# Density of states near the Fermi level and work function of films that contain aluminium

In this exercise we look at 7 films that contain aluminium. For each one, the density of states near the Fermi level and work function were calculated with r2SCAN, using GPAW. Before these calculations, the crystal structures had been relaxed with PBEsol.

| crystal | crystal structure | film | DOS within 0.2 eV of the Fermi level (states/eV per atom) | work function (eV) |
|---|---|---|---|---|
| Al3Ag(111) | Cu3Au type | 11.6 Å | 0.394 | 4.01 |
| AlCu2Sn(10-10) | – | 7 Å, Al at the surface | 0.418 | 4.27 |
| Mg3Al2B10(10-11) | – | 11 Å, Al at the surface | 0.219 | 4.35 |
| Al3NiCu2(10-10) | – | 7 Å, Al at the surface | 0.384 | 4.40 |
| TiAlCoRh(110) | P4mm | 4.2 Å | 0.738 | 4.64 |
| TaAlRu2(110) | P4/mmm | 4.4 Å | 0.859 | 4.66 |
| TiTaAl2(110) | Pmmm | 4.6 Å | 1.145 | 4.67 |

- Now compare density of states near the Fermi level with work function. On the whole, the crystals with a higher density of states near the Fermi level are also the ones whose work function is larger.
- A departure from this is found for Al3Ag(111) and Mg3Al2B10(10-11). Although the density of states near the Fermi level of Al3Ag(111) is higher (0.394 states/eV per atom versus 0.219 states/eV per atom), its work function is smaller (4.01 eV versus 4.35 eV).
- The largest work function in the table belongs to TiTaAl2(110) (4.67 eV). The smallest belongs to Al3Ag(111) (4.01 eV).